Point defects in crystals that contain silicon: calculated maximum gap near the Fermi level and substitution energy

The entries of the following table give the maximum gap near the Fermi level and substitution energy of 11 point defects in crystals that contain silicon, as computed with PBE in VASP.

```
crystal     crystal structure                      defect  max. gap near the Fermi level (eV)  substitution energy (eV)
Si3N4                   I-43d   C-doped, cell of 28 atoms                               2.405                      2.97
ZnSiN2                    R3m  Ga-doped, cell of 28 atoms                               0.714                      0.23
SiC               zinc blende   P-doped, cell of 54 atoms                               1.329                      1.34
HfSiC2                   P3m1   P-doped, cell of 32 atoms                               0.503                      1.75
Sc2Si2O7                 C2/m  In-doped, cell of 33 atoms                               4.116                      5.11
Y2Si2O7                  C2/m  Ti-doped, cell of 44 atoms                               3.281                      2.98
ZrSi2Ge3N8               Imm2  Bi-doped, cell of 28 atoms                               0.525                      4.30
TiSiC2                   P3m1  Nb-doped, cell of 32 atoms                               0.879                      0.71
Si2Ge                      Cm   B-doped, cell of 24 atoms                               0.253                      0.67
HfSiO4                   Cmmm   Y-doped, cell of 24 atoms                               2.135                      2.65
Si7Sn                   P-43m  Ga-doped, cell of 32 atoms                               0.230                     -0.12
```

The substitution energy and the maximum gap near the Fermi level broadly rise together. Where the substitution energy is higher, the maximum gap near the Fermi level is usually larger too. Comparing Bi-doped ZrSi2Ge3N8 with P-doped SiC shows a departure from the tendency: Bi-doped ZrSi2Ge3N8 has the higher substitution energy (4.30 eV versus 1.34 eV) but the smaller maximum gap near the Fermi level (0.525 eV versus 1.329 eV). A further exception is found in P-doped HfSiC2 and Ga-doped ZnSiN2. With 1.75 eV, P-doped HfSiC2 has a higher substitution energy than Ga-doped ZnSiN2, which has 0.23 eV, but the maximum gap near the Fermi level of P-doped HfSiC2, 0.503 eV, is smaller than the 0.714 eV of Ga-doped ZnSiN2. Defect energies are stated for neutral defects, with atoms exchanged with the pure elements.